# Computed substitution energy and maximum gap near the Fermi level of point defects in crystals that contain cadmium

For 7 point defects in crystals that contain cadmium, the table gives the substitution energy and maximum gap near the Fermi level as calculated with PBE. The calculations were run in Quantum ESPRESSO 7.5.

| crystal | crystal structure | defect | substitution energy (eV) | max. gap near the Fermi level (eV) |
|---|---|---|---|---|
| MgZn4CdO6 | P3m1 | Ga-doped, cell of 36 atoms | −0.6 | 0.324 |
| CdS | wurtzite | Br-doped, +0.75% biaxial strain in the (0001) plane, cell of 36 atoms | 0.6 | 1.018 |
| ZnCd2SeS2 | P3m1 | Ga-doped, cell of 24 atoms | 0.8 | 0.246 |
| Lu2CdS4 | spinel | Tl-doped, cell of 28 atoms | 1.2 | 0.416 |
| ZnCdTe2 | R3m | Sb-doped, cell of 28 atoms | 1.6 | 0.464 |
| Zn2CdS3 | R3 | P-doped, cell of 24 atoms | 2.3 | 1.403 |
| MgCdC2O6 | R-3 | Li-doped, cell of 40 atoms | 3.3 | 3.485 |

Of all the crystals here, Li-doped MgCdC2O6 has the largest maximum gap near the Fermi level (3.485 eV), while Ga-doped ZnCd2SeS2 has the smallest (0.246 eV). On the whole, the substitution energy tends to be higher where the maximum gap near the Fermi level is larger.

Compare Br-doped CdS and Tl-doped Lu2CdS4: the maximum gap near the Fermi level is larger for Br-doped CdS (1.018 eV, against 0.416 eV), but the substitution energy is lower (0.6 eV, against 1.2 eV). The 4 crystals that contain zinc have a mean maximum gap near the Fermi level of 0.609 eV, the others one of 1.640 eV.

The defect energies assume neutral defects, with atoms exchanged with the pure elements.